Calculated band gap, bulk modulus and lattice parameter a for crystals of space group P-3m1

Listed below are 10 crystals of space group P-3m1 together with their band gap, bulk modulus and lattice parameter a. The values come from PBE+D3(BJ) calculations performed in GPAW 26.7.0.

```
crystal  band gap (eV)  bulk modulus (GPa)  a (Å)
ReSeS              0.0                  54  3.142
Ge2P2Te            0.0                  48  3.604
TiSnS4             0.3                  42  3.530
TaSnSe4            0.0                  41  3.586
ZrTiSe4            0.0                  40  3.612
ZrSnS4             0.7                  39  3.646
HfSnS4             0.9                  38  3.634
ZrSnSe4            0.2                  36  3.781
ZrSnTe4            0.0                  34  3.990
HfSnTe4            0.0                  31  3.991
```

Among the crystals listed, ReSeS has the highest bulk modulus, at 54 GPa, while HfSnTe4 has the lowest, at 31 GPa. Crystals with a higher bulk modulus tend to have a smaller lattice parameter a, although the trend is not without exceptions. One departure concerns Ge2P2Te and TiSnS4. The bulk modulus is 48 GPa for Ge2P2Te and 42 GPa for TiSnS4, while the lattice parameter a is 3.604 Å and 3.530 Å respectively, so the lattice parameter a of Ge2P2Te is larger despite the higher bulk modulus.